# Table of density of states near the Fermi level and net spin moment per atom for films that contain manganese

For 12 films that contain manganese, we calculated the density of states near the Fermi level and net spin moment per atom with r2SCAN+rVV10 in VASP, and the results are listed in the table. Before these calculations, the structures had been relaxed with PBEsol, which is not the method used for the values here.

| crystal | crystal structure | film | DOS within 0.2 eV of the Fermi level (states/eV per atom) | net moment per atom (μB) |
|---|---|---|---|---|
| CaMnSi(100) | P4/nmm | 9.7 Å | 0.6 | 0.9 |
| MnFeNi(110) | I4mm | 6.9 Å | 0.7 | 2.4 |
| MnFe2Co2(001) | Immm | 12.3 Å | 0.8 | 2.4 |
| MnNi2Sb(110) | Heusler | 8.4 Å | 0.6 | 1.1 |
| MnCo2Sb(110) | Heusler | 8.4 Å | 0.5 | 1.5 |
| MnSi(001) | P2_13 | 8.9 Å | 0.6 | 1.0 |
| MnAlFe2(110) | Heusler | 7.9 Å | 0.8 | 1.9 |
| LaMnSi2(001) | Cmcm | 8.0 Å | 0.5 | 0.7 |
| MnRh(110) | CsCl type | 12.7 Å | 0.8 | 2.2 |
| MnFeCoNi(110) | Pmm2 | 4.0 Å | 0.7 | 2.3 |
| MnNi2Sn(110) | Heusler | 4.2 Å | 0.7 | 1.3 |
| MnCdCoSi(110) | P4mm | 7.8 Å | 0.6 | 0.9 |

A larger net spin moment per atom usually goes with a higher density of states near the Fermi level in this table. This is a tendency, and it has exceptions. MnFeNi(110) and MnAlFe2(110) run against this: MnFeNi(110) has the larger net spin moment per atom (2.4 μB against 1.9 μB), yet its density of states near the Fermi level is lower (0.7 states/eV per atom against 0.8 states/eV per atom). If we split the table, the 4 crystals that contain iron average 2.2 μB in net spin moment per atom, and the rest average 1.2 μB.